# Films with (11-20) faces that contain carbon: density of states near the Fermi level and work function

The table below lists density of states near the Fermi level and work function for 11 films with (11-20) faces that contain carbon, all calculated at the PBE level with CP2K. The crystal structures used here had been relaxed beforehand with PBEsol.

<table>
<tr><th>crystal</th><th>crystal structure</th><th>film</th><th>DOS within 0.2 eV of the Fermi level (states/eV per atom)</th><th>work function (eV)</th></tr>
<tr><td>TaSi3C4(11-20)</td><td>P3m1</td><td>7.9 Å</td><td>0.17</td><td>4.2</td></tr>
<tr><td>NbSiC2(11-20)</td><td>R3m</td><td>4.8 Å</td><td>0.26</td><td>4.3</td></tr>
<tr><td>SiGeC(11-20)</td><td>P3m1</td><td>8.3 Å</td><td>0.26</td><td>4.3</td></tr>
<tr><td>Hf4C3N(11-20)</td><td>R-3m</td><td>8.1 Å</td><td>0.28</td><td>3.5</td></tr>
<tr><td>TaNbCN(11-20)</td><td>R3m</td><td>7.8 Å</td><td>0.40</td><td>3.9</td></tr>
<tr><td>TiNbCN(11-20)</td><td>R3m</td><td>4.6 Å</td><td>0.45</td><td>3.8</td></tr>
<tr><td>Nb2CN(11-20)</td><td>R-3m</td><td>9.4 Å</td><td>0.48</td><td>3.7</td></tr>
<tr><td>Nb2CS(11-20)</td><td>P6_3/mmc</td><td>8.2 Å</td><td>0.52</td><td>4.1</td></tr>
<tr><td>Ta2Nb2C3(11-20)</td><td>R3m</td><td>6.2 Å</td><td>0.70</td><td>3.9</td></tr>
<tr><td>Ta2Nb3WC3(11-20)</td><td>–</td><td>9 Å, W at the surface</td><td>0.73</td><td>3.7</td></tr>
<tr><td>TiMoC(11-20)</td><td>P3m1</td><td>7.5 Å</td><td>0.75</td><td>3.4</td></tr>
</table>

With some exceptions, the crystals whose work function is larger show a lower density of states near the Fermi level. For Ta2Nb2C3(11-20) and Hf4C3N(11-20), things go the other way: Ta2Nb2C3(11-20) leads in work function with 3.9 eV against 3.5 eV, but its density of states near the Fermi level is higher, at 0.70 states/eV per atom compared with 0.28 states/eV per atom. On average, the work function comes to 4.3 eV for the 3 crystals that contain silicon, against 3.8 eV for the rest.